Debye temperature and shear modulus of crystals of space group P2/m

Calculations with PET-OMat-S, run in UPET, supplied the Debye temperature and shear modulus of the 9 crystals of space group P2/m collected in the table below.

| crystal | elastic Debye temperature (K) | shear modulus (GPa) |
|---|---|---|
| Sc7AlN8 | 865 | 145.8 |
| Y3Sc2AlN6 | 647 | 106.7 |
| Y4Sc3GaN8 | 610 | 101.3 |
| CoRh | 425 | 97.5 |
| Ta3Nb2Ru5 | 345 | 86.6 |
| HfTa2N3 | 353 | 80.2 |
| Fe2CoPt | 345 | 70.0 |
| AgW3 | 265 | 67.1 |
| NaCrTeS4 | 274 | 18.6 |

As a rule, crystals with a higher Debye temperature here also have a higher shear modulus, though the pattern is not without exceptions. The comparison between HfTa2N3 and Ta3Nb2Ru5 breaks the pattern. The Debye temperature is 353 K for HfTa2N3 and 345 K for Ta3Nb2Ru5, but the shear modulus of HfTa2N3, 80.2 GPa, is lower than the 86.6 GPa found for Ta3Nb2Ru5. NaCrTeS4 has the lowest shear modulus in the table (18.6 GPa), and Sc7AlN8 the highest (145.8 GPa).